Calculated formation energy, lattice parameter a and density of states near the Fermi level of crystals with the fluorite structure that contain germanium

Consider the following 6 crystals with the fluorite structure that contain germanium. Their formation energy, lattice parameter a and density of states near the Fermi level were calculated using Quantum ESPRESSO at the PBEsol level, and the results are given in the table. The mean atomic mass column is obtained from the formula alone, not from the computed results.

| crystal | formation energy (eV/atom) | a (Å) | DOS within 0.2 eV of the Fermi level (states/eV per atom) | mean atomic mass (u) |
|---|---|---|---|---|
| GePb2 | 0.141 | 7.0830 | 0.3 | 162 |
| GeO2 | −1.099 | 4.7761 | 0.1 | 35 |
| RuGe2 | −0.038 | 5.8593 | 0.8 | 82 |
| PdGe2 | −0.252 | 5.9806 | 0.4 | 84 |
| PtGe2 | −0.352 | 5.9909 | 0.4 | 113 |
| SiGe2 | 0.342 | 6.1154 | 0.5 | 58 |

Crystals with a larger lattice parameter a tend, on the whole, to have a higher formation energy as well. Compare PtGe2 with RuGe2. The lattice parameter a of PtGe2 is larger (5.9909 Å against 5.8593 Å), while its formation energy is lower (−0.352 eV/atom against −0.038 eV/atom). No crystal in the table exceeds the lattice parameter a of GePb2, which is 7.0830 Å, and none falls below that of GeO2, which is 4.7761 Å.